### Crystals that contain nitrogen compared by density of states near the Fermi level and volume per atom

For each of 12 crystals that contain nitrogen the table gives density of states near the Fermi level and volume per atom from vdW-DF-cx calculations run in VASP.

```
crystal     structure  DOS within 0.2 eV of the Fermi level (states/eV per atom)  volume per atom (Å³)
TaN           WC type                                                      0.034                 10.73
ZnSnN2          P-6m2                                                      0.263                 14.74
HfNbV2N4        P-6m2                                                      0.264                  9.71
VN              P-62m                                                      0.281                  9.12
Al2PN           P-3m1                                                      0.298                 11.75
Hf2TiN3         P-3m1                                                      0.340                 10.78
TaMoN2           Imm2                                                      0.348                 10.37
MoN           WC type                                                      0.542                  9.97
TaCrN2           Imm2                                                      0.559                  9.45
TiTaN2          P-6m2                                                      0.652                 10.20
TiTaN2           Imm2                                                      0.659                 10.18
WN        zinc blende                                                      0.927                 12.49
```

A plot of volume per atom against density of states near the Fermi level for these crystals would show scatter rather than a trend.